Calculations with r2SCAN+rVV10 in VASP give the density of states near the Fermi level and Fermi velocity shown here. The set holds 7 crystals with the Heusler structure that contain gold. Structure relaxation was done separately, with r2SCAN. The mean atomic mass is not a calculated result. It follows from the formula.

| crystal | DOS within 0.2 eV of the Fermi level (states/eV per atom) | mean atomic mass (u) | mean Fermi velocity (×10⁵ m/s) |
|---|---|---|---|
| Ni2AuSi | 0.48 | 85.61 | 6.975 |
| ScInAu2 | 0.43 | 138.43 | 7.654 |
| CuAu2Bi | 0.48 | 166.62 | 8.488 |
| CuAu2Sn | 0.26 | 144.05 | 9.732 |
| GaCuAu2 | 0.27 | 131.80 | 12.677 |
| MgAg2Au | 0.28 | 109.25 | 12.967 |
| InCuAu2 | 0.25 | 143.08 | 13.921 |

In most cases, the Fermi velocity is lower when the density of states near the Fermi level is higher. This is a tendency, not a law. Take MgAg2Au and CuAu2Sn. MgAg2Au has the higher density of states near the Fermi level, 0.28 states/eV per atom against 0.26 states/eV per atom. But its Fermi velocity is higher, 12.967 ×10⁵ m/s against 9.732 ×10⁵ m/s.